The minimum direct gaps shown here for 10 crystals that contain tellurium are calculated values. VASP 6.6.1 was used, with optB86b-vdW as the method. Prior to these calculations, the structures were relaxed with rev-vdW-DF2. Mean atomic masses are taken from the formulas and are not results of the calculations.

```
crystal            mean atomic mass (u)  minimum direct gap (eV)
GeSnSb4Te8 (P2/m)                 121.4                     0.18
WMoTe4 (P-6m2)                    131.7                     0.90
GeBi3SbTe7 (P3m1)                 142.9                     0.32
InGe2BiTe5 (P3m1)                 123.0                     0.62
YInGe2Te5 (P3m1)                  109.7                     0.69
Ge2As2Te5 (P-3m1)                 103.7                     0.39
MoTe2 (P6_3/mmc)                  117.0                     1.00
Mo2Te3Se (Imm2)                   108.9                     0.86
WTeSe (Imm2)                      130.1                     1.01
GeBiSbTe4 (C2/m)                  130.5                     0.40
```

For WTeSe, a minimum direct gap of 1.01 eV is calculated, which is the largest in the table. The smallest minimum direct gap is that of GeSnSb4Te8, 0.18 eV. Between minimum direct gap and mean atomic mass, no clear connection can be made out for these crystals. The 6 crystals that contain germanium have a mean minimum direct gap of 0.43 eV, the others one of 0.94 eV.